**Crystals that contain strontium compared by elastic constant C33, elastic constant C12, volume per atom and formation energy**

The table lists the elastic constant C33, elastic constant C12, volume per atom and formation energy of 13 crystals that contain strontium, all calculated with MACE-MPA-0 in MACE.

| crystal | structure | C33 (GPa) | C12 (GPa) | volume per atom (Å³) | formation energy (eV/atom) |
|---|---|---|---|---|---|
| BaSrCa2Sb2O | I4mm | 78 | 31.43 | 29.535 | −1.693 |
| SrCd2P2 | P-3m1 | 85 | 42.84 | 24.350 | −0.608 |
| SrZrNi2Sb2 | R3m | 62 | 46.70 | 22.857 | −0.675 |
| SrZrTeO2 | P4/mmm | 161 | 98.30 | 21.499 | −2.242 |
| SrMgCuP2 | P3m1 | 114 | 34.50 | 21.416 | −0.688 |
| SrCaO2 | R-3m | 181 | 52.98 | 15.807 | −2.947 |
| SrCaCd2O4 | P4/mmm | 120 | 132.08 | 15.435 | −1.855 |
| SrCaSb4O12 | P-31m | 107 | 98.51 | 14.474 | −2.098 |
| BaSr2Hf3O9 | P-3m1 | 275 | 95.13 | 14.422 | −3.523 |
| SrNb2PbO6 | P4/mmm | 280 | 108.95 | 13.744 | −2.503 |
| Sr2HfTiO6 | P4/mmm | 324 | 112.86 | 13.275 | −3.395 |
| SrCaO4 | I422 | 228 | 124.66 | 13.089 | −1.949 |
| SrTi2PbO6 | I4mm | 79 | 75.42 | 12.719 | −2.884 |

On the whole, the volume per atom is smaller where the elastic constant C12 is higher, although the rule is not strict. One exception is SrCaCd2O4, which has a higher elastic constant C12 than SrTi2PbO6 (132.08 GPa against 75.42 GPa) but a larger volume per atom (15.435 Å³ against 12.719 Å³). The mean elastic constant C12 is 93.03 GPa for the 10 crystals that contain oxygen and 41.35 GPa for those that do not.